**Density and mean nearest-neighbour distance of crystals that contain platinum**

Using the unnamed code at the r2SCAN+D3(BJ) level, the density and mean nearest-neighbour distance were computed for 9 crystals that contain platinum, and the table below reports them. No calculation is needed for the mean atomic mass, since it follows from the formula alone.

| crystal | structure | density (g/cm³) | mean atomic mass (u) | mean nearest-neighbour distance (Å) |
|---|---|---|---|---|
| NbPtSe3S | P3m1 | 7.176 | 92.8 | 2.51 |
| PtMoSeS3 | Pm | 6.786 | 77.7 | 2.37 |
| ZrPt3S8 | P-3m1 | 6.474 | 77.7 | 2.41 |
| TiPtSe2S2 | Pm | 6.312 | 77.5 | 2.41 |
| Zr3PtSe8 | P-3m1 | 6.202 | 91.7 | 2.62 |
| HfPtS4 | C2/m | 6.657 | 83.6 | 2.44 |
| PtTeS | P-3m1 | 9.420 | 118.2 | 2.56 |
| ZrHf2PtS8 | P-1 | 5.763 | 75.0 | 2.47 |
| Pt4Te5S3 | P3m1 | 9.418 | 126.2 | 2.55 |

The two properties tend to move together: where the mean atomic mass is higher, the density is usually higher too. A counterexample appears with Zr3PtSe8 and PtMoSeS3: with 91.7 u against 77.7 u, Zr3PtSe8 has the higher mean atomic mass, and still its density is lower, at 6.202 g/cm³ compared with 6.786 g/cm³. The atoms of Zr3PtSe8 are heavier than those of PtMoSeS3, yet Zr3PtSe8 is less dense. The reason lies in the volume, since each atom occupies 24.6 Å³ in Zr3PtSe8 and only 19.0 Å³ in PtMoSeS3, and density follows from mass divided by volume per atom.